Minimum direct gaps of crystals that contain aluminium

The following table collects minimum direct gaps for 14 crystals that contain aluminium. These are calculated values, obtained with LDA using CP2K. The crystal structures were relaxed beforehand with rev-vdW-DF2, a different method from the one used for these values. The mean atomic mass in the table is not a result of the calculations. It follows directly from the formula.

| crystal | structure | minimum direct gap (eV) | mean atomic mass (u) |
|---|---|---|---|
| AlB2As3 | Cmcm | 0.6 | 45.56 |
| AlB2N3 | Fmm2 | 2.3 | 15.10 |
| AlBCO | P3m1 | 1.7 | 16.45 |
| AlBN2 | Pmm2 | 2.9 | 16.45 |
| AlB4PN4 | Cm | 1.3 | 15.72 |
| ScAlB2N4 | P3m1 | 1.3 | 18.70 |
| Al3B5P8 | Pmm2 | 1.0 | 23.92 |
| AlGa2N3 | Cmcm | 1.8 | 34.74 |
| Al2GaBN4 | Pmm2 | 2.2 | 23.82 |
| AlB2N3 | P6_3/mmc | 2.2 | 15.10 |
| AlBAs2 | Pmm2 | 0.7 | 46.91 |
| YAlBN3 | Cmcm | 1.5 | 28.12 |
| AlB2N3 | Amm2 | 3.1 | 15.10 |
| AlB2N3 | C2/m | 3.1 | 15.10 |

A similar mean atomic mass does not mean a similar minimum direct gap. Al3B5P8 (23.92 u) and Al2GaBN4 (23.82 u) show this, with minimum direct gaps of 1.0 eV and 2.2 eV. If we compare the mean atomic mass with the minimum direct gap, we see a general tendency for a higher mean atomic mass to come with a smaller minimum direct gap.

An exception is Al2GaBN4. Its mean atomic mass (23.82 u) is higher than that of AlB4PN4 (15.72 u), while its minimum direct gap (2.2 eV) is larger than that of AlB4PN4 (1.3 eV). The 10 crystals that contain nitrogen have a mean minimum direct gap of 2.2 eV, while the others average 1.0 eV.